This table lists the volume per atom and formation energy of 9 crystals of space group P6_3/mmc, which I calculated with PBEsol in the unnamed plane-wave code.

```
crystal	volume per atom (Å³)	formation energy (eV/atom)
Ti2GaN	12.652	-1.3464
HfPt3	15.835	-1.0973
MgMoN2	9.555	-1.0420
SrNiS3	19.219	-0.9163
BaNiSe3	22.933	-0.8953
LaZnTl	25.134	-0.3853
Ti3Al	16.135	-0.2878
Al3Ag	17.819	0.1567
NaSb	35.750	0.3761
```

- Crystals with a higher formation energy mostly have a larger volume per atom as well.
- This does not hold for Ti3Al and SrNiS3: Ti3Al has the higher formation energy of the two, -0.2878 eV/atom against -0.9163 eV/atom, and still the smaller volume per atom, 16.135 Å³ against 19.219 Å³.
- I find the highest formation energy for NaSb (0.3761 eV/atom) and the lowest formation energy for Ti2GaN (-1.3464 eV/atom).